The Debye temperature, shear modulus, elastic constant C12 and longitudinal speed of sound of crystals that contain aluminium

We calculated the Debye temperature, shear modulus, elastic constant C12 and longitudinal speed of sound of 17 crystals that contain aluminium. The method was PET-OMat-S, and the program was UPET. The results fill the table below.

\begin{tabular}{lrrrrr}
\hline
crystal & structure & elastic Debye temperature (K) & shear modulus (GPa) & C12 (GPa) & longitudinal speed of sound (km/s) \\
\hline
VAl4HgSe8 & F-43m & 259.0 & 25 & 56 & 4.369 \\
HfAl & P4/mmm & 300.1 & 52 & 63 & 4.385 \\
AlCoAg & P3m1 & 319.9 & 40 & 90 & 4.707 \\
La2Al3Fe & R-3m & 319.7 & 39 & 45 & 4.762 \\
GaAlAs2 & P3m1 & 347.1 & 39 & 42 & 5.171 \\
ZrAl2Cu & P4/nmm & 408.7 & 51 & 80 & 5.661 \\
VAlCoCu & P4mm & 448.5 & 65 & 108 & 5.982 \\
Al4SbAsP2 & I-4 & 399.4 & 39 & 50 & 6.099 \\
RbAlO2 & Fd-3m & 444.5 & 42 & 77 & 6.349 \\
Al3Co & R-3m & 486.5 & 51 & 76 & 6.516 \\
Y3AlInN5 & R3m & 487.2 & 72 & 127 & 6.531 \\
YAl2InN4 & P-42m & 488.9 & 59 & 109 & 6.834 \\
Ti5Al10Rh & P4mm & 543.2 & 69 & 75 & 7.099 \\
Al4AsP3 & P3m1 & 486.0 & 44 & 53 & 7.159 \\
ZrHf3Al4N8 & P-3m1 & 656.9 & 160 & 103 & 7.297 \\
Al4GaP5 & R3m & 511.6 & 48 & 50 & 7.394 \\
AlBO3 & R-3c & 983.5 & 126 & 139 & 10.244 \\
\hline
\end{tabular}

- In most cases, the crystal with the higher shear modulus also has the higher elastic constant C12.
- The tendency does not hold for HfAl and AlCoAg. With 52 GPa against 40 GPa, HfAl has the higher shear modulus, but with 63 GPa against 90 GPa, its elastic constant C12 is lower.
- A further case involves Ti5Al10Rh and ZrAl2Cu. With a shear modulus of 69 GPa, Ti5Al10Rh is ahead of ZrAl2Cu, which has 51 GPa. But the elastic constant C12 of Ti5Al10Rh comes to 75 GPa, and that of ZrAl2Cu to 80 GPa. So the elastic constant C12 of Ti5Al10Rh is lower.